We calculated the effective electron mass and effective hole mass of 10 crystals that contain chlorine with PBEsol, using VASP, and list them in the following table.

<table>
<tr><th>crystal</th><th>electron mass (mₑ)</th><th>hole mass (mₑ)</th></tr>
<tr><td>CsKSn2Cl6 (P4/mmm)</td><td>0.14</td><td>0.06</td></tr>
<tr><td>Na5Br2Cl3 (Immm)</td><td>0.35</td><td>1.26</td></tr>
<tr><td>CsRbSn2Cl6 (P4/mmm)</td><td>0.13</td><td>0.06</td></tr>
<tr><td>BiSeCl (Pnma)</td><td>0.33</td><td>1.52</td></tr>
<tr><td>Na3Ca2Cl7 (I4/mmm)</td><td>0.55</td><td>2.68</td></tr>
<tr><td>Cs3Mg3BrCl8 (Cm)</td><td>0.39</td><td>1.47</td></tr>
<tr><td>SeICl (R-3)</td><td>1.05</td><td>0.77</td></tr>
<tr><td>CaSnNCl (R3m)</td><td>0.93</td><td>0.80</td></tr>
<tr><td>NaAgCl2 (Amm2)</td><td>0.30</td><td>1.47</td></tr>
<tr><td>NaBr2Cl (P4/mmm)</td><td>0.30</td><td>1.60</td></tr>
</table>

No clear trend connects effective electron mass with effective hole mass in this set. Values of effective electron mass range from 0.13 mₑ for CsRbSn2Cl6 to 1.05 mₑ for SeICl.